Comparing films that contain phosphorus by ionisation energy, electron affinity and minimum direct gap

None of the numbers below were measured. The ionisation energy, electron affinity and minimum direct gap of these 7 films that contain phosphorus were calculated with PBE+D3(BJ) in SIESTA. The crystal structures were relaxed beforehand with r2SCAN, a different method from the one used for these values.

```
crystal,crystal structure,film,ionisation energy (eV),electron affinity (eV),minimum direct gap (eV)
InB3Sb2P2(11-20),R3m,9.3 Å,4.684,4.3,0.64
In5Sb2AsP2(010),Cm,6.5 Å,4.772,4.3,0.66
CsCd4P3(11-20),R-3m,8.7 Å,3.752,3.1,0.69
Ga6Sb2AsP3(100),C2,12.3 Å,4.769,3.8,0.93
MgGeP2(010),Pna2_1,16.3 Å,5.240,3.8,1.67
In3AsP2(11-20),P3m1,4.3 Å,5.178,3.3,2.07
Al2AsP(11-20),R3m,3.9 Å,5.685,3.5,2.25
```

Al2AsP(11-20) has the largest minimum direct gap in the table, at 2.25 eV, and InB3Sb2P2(11-20) the smallest, at 0.64 eV. Look down the table and a trend appears: crystals whose minimum direct gap is larger usually have an ionisation energy that is higher. The trend does not hold for CsCd4P3(11-20) and InB3Sb2P2(11-20). With 0.69 eV against 0.64 eV, CsCd4P3(11-20) is the one whose minimum direct gap is larger, but its ionisation energy is lower (3.752 eV against 4.684 eV). Among the 3 crystals that contain antimony, the mean minimum direct gap is 0.74 eV. The remaining crystals average 1.67 eV.